## Calculated band gap and electron affinity of films that contain aluminium

The band gap and electron affinity of 15 films that contain aluminium in this table come from PBEsol calculations in CP2K. The crystal structures were relaxed beforehand with r2SCAN.

```
crystal,crystal structure,film,band gap (eV),electron affinity (eV)
LaAlO3(11-20),R-3c,5.4 Å,3.7,2.06
NbAlO4(001),C2/m,12.3 Å,3.2,3.69
AlGaAsN(11-20),R3m,3.6 Å,2.1,3.57
AlAs(110),zinc blende,4.0 Å,1.9,3.78
Al2Se3(010),Cc,13.4 Å,1.8,4.09
Al2In3As3P2(11-20),R3m,8.3 Å,1.3,4.08
Al2SbAs(11-20),P3m1,10.4 Å,1.1,3.88
Al3SbPN(010),Cm,7.3 Å,1.1,3.95
Al2B3As5(100),C2,12.4 Å,0.8,3.62
AlGa4Sb2As3(11-20),R3m,8.3 Å,0.8,3.93
Al4GaSb5(100),Imm2,8.7 Å,0.7,4.17
Al2PN(11-20),R3m,8.7 Å,0.7,4.43
Al2InSb3(100),I-4m2,11.1 Å,0.5,4.23
Al5As3P2(11-20),R3m,5.9 Å,0.3,5.25
AlInCu2O4(10-10),P-3m1,13.3 Å,0.2,4.69
```

The largest electron affinity belongs to Al5As3P2(11-20) (5.25 eV), the smallest to LaAlO3(11-20) (2.06 eV). Where the electron affinity is larger, the band gap is usually smaller. Al2Se3(010) does not fit this trend. Its electron affinity is larger than that of Al2B3As5(100) (4.09 eV against 3.62 eV), yet its band gap is larger (1.8 eV against 0.8 eV). For NbAlO4(001) and Al2B3As5(100) the electron affinity is close, 3.69 eV and 3.62 eV, while the band gap is clearly apart, 3.2 eV and 0.8 eV. 4 crystals here contain phosphorus. Their electron affinity averages 4.43 eV, against 3.79 eV for the others.